A survey of lattice parameter c, density, minimum optical phonon frequency and Poisson's ratio in crystals of space group Cmmm that contain nitrogen

The following table gathers calculated values of the lattice parameter c, density, minimum optical phonon frequency and Poisson's ratio for 9 crystals of space group Cmmm that contain nitrogen. All of them come from PET-MAD-S 1.6 calculations carried out in UPET.

| crystal | c (Å) | density (g/cm³) | min. optical phonon at Γ (cm⁻¹) | Poisson's ratio |
|---|---|---|---|---|
| Ti3CN2 | 4.275 | 5.2 | 198 | 0.228 |
| YSc5N6 | 4.567 | 4.6 | 175 | 0.169 |
| Sc7InN8 | 3.188 | 4.9 | 132 | 0.190 |
| Ti2Nb2CN3 | 3.076 | 6.7 | 118 | 0.288 |
| Nb4CN3 | 3.142 | 8.0 | 80 | 0.303 |
| YSc4GaN6 | 4.552 | 5.0 | -144 | 0.198 |
| Hf3MoN4 | 3.202 | 12.7 | -179 | 0.318 |
| Ti2NbMoN4 | 3.068 | 7.1 | -252 | 0.323 |
| Si4CN3 | 2.938 | 3.8 | -416 | 0.288 |

- Crystals with a higher minimum optical phonon frequency mostly show a lower Poisson's ratio, even if a few do not follow this pattern.
- A counterexample is provided by Ti3CN2 and Sc7InN8. With a minimum optical phonon frequency of 198 cm⁻¹, Ti3CN2 lies above Sc7InN8 at 132 cm⁻¹, but its Poisson's ratio, at 0.228, is higher than the 0.190 found for Sc7InN8.
- Likewise, Ti2Nb2CN3 and YSc4GaN6 do not follow the general pattern: the minimum optical phonon frequency is higher for Ti2Nb2CN3 (118 cm⁻¹) than for YSc4GaN6 (-144 cm⁻¹), while the Poisson's ratio is higher for Ti2Nb2CN3 (0.288) than for YSc4GaN6 (0.198).
- The minimum optical phonon frequency spans a range from -416 cm⁻¹ for Si4CN3 to 198 cm⁻¹ for Ti3CN2.

By convention, imaginary phonon frequencies are reported as negative numbers, as in the table here. Any such entry means that the structure is not stable in the given form.